Work function and density of states near the Fermi level for a set of films that contain tantalum

In this table, 11 films that contain tantalum appear with their work function and density of states near the Fermi level. None of the numbers were measured. All were calculated with PBE in SIESTA. The geometries come from an earlier relaxation with PBEsol.

```
crystal,crystal structure,film,work function (eV),DOS within 0.2 eV of the Fermi level (states/eV per atom)
TaCo3(111),Cu3Au type,10.4 Å,4.65,1.4
Ta2NbC3(10-10),P-3m1,5.4 Å,3.97,0.3
Ta2Si(101),I4/mcm,3.9 Å,3.89,0.8
Ta3Ga2(100),–,"10 Å, Ga at the surface",4.07,0.7
Ta2AlGa(110),Pmmm,9.3 Å,4.55,0.6
Ta2C(11-20),R-3m,6.2 Å,3.43,0.9
Ta3Nb2N5(11-20),–,"7 Å, Nb at the surface",3.59,0.5
TaWC(11-20),P3m1,4.6 Å,3.47,0.8
TiTaSi2Ge2(100),C2,6.4 Å,4.08,0.5
TiTaC(11-20),R3m,7.7 Å,2.83,0.9
TaMoCN(11-20),P-6m2,7.2 Å,3.41,0.4
```

At the top end of the density of states near the Fermi level range stands TaCo3(111) with 1.4 states/eV per atom. The bottom end is Ta2NbC3(10-10) with 0.3 states/eV per atom. Sorting the entries by work function does not put them in any recognisable order of density of states near the Fermi level. Similar work function (3.43 eV for Ta2C(11-20), 3.41 eV for TaMoCN(11-20)) goes here with a clearly different density of states near the Fermi level (0.9 states/eV per atom and 0.4 states/eV per atom).